The table lists the change in volume per atom, density of states near the Fermi level and distance to the site's neighbours of 6 point defects in crystals that contain cobalt, calculated with PBEsol in VASP.

| crystal | crystal structure | defect | change in volume (%) | DOS within 0.4 eV of the Fermi level (states/eV per atom) | mean distance to neighbours (Å) |
|---|---|---|---|---|---|
| ZrCo2 | cubic Laves | 6.25% Mo | 2.45 | 1.22 | 2.433 |
| Zn2Co3 | P3m1 | 16.7% Al | 4.20 | 0.83 | 2.591 |
| TiNbAl3Co3 | R-3m | Mn-doped, cell of 32 atoms | 0.57 | 0.76 | 2.678 |
| Co2Pd | CdI2 type | 12.5% Ga, −1% biaxial strain in the (0001) plane | 0.82 | 1.09 | 2.558 |
| CoNiSi2 | Pmmm | Ir-doped, −3.6% biaxial strain in the (100) plane, cell of 32 atoms | 2.50 | 0.51 | 2.603 |
| Fe6CoPt | P4/mmm | Au-doped, cell of 32 atoms | 2.05 | 0.83 | 2.536 |

The change in volume per atom does not follow the distance to the site's neighbours in any clear way here. Of all entries, Zn2Co3 with 16.7% Al reaches the largest change in volume per atom (4.20 %), while Mn-doped TiNbAl3Co3 shows the smallest (0.57 %).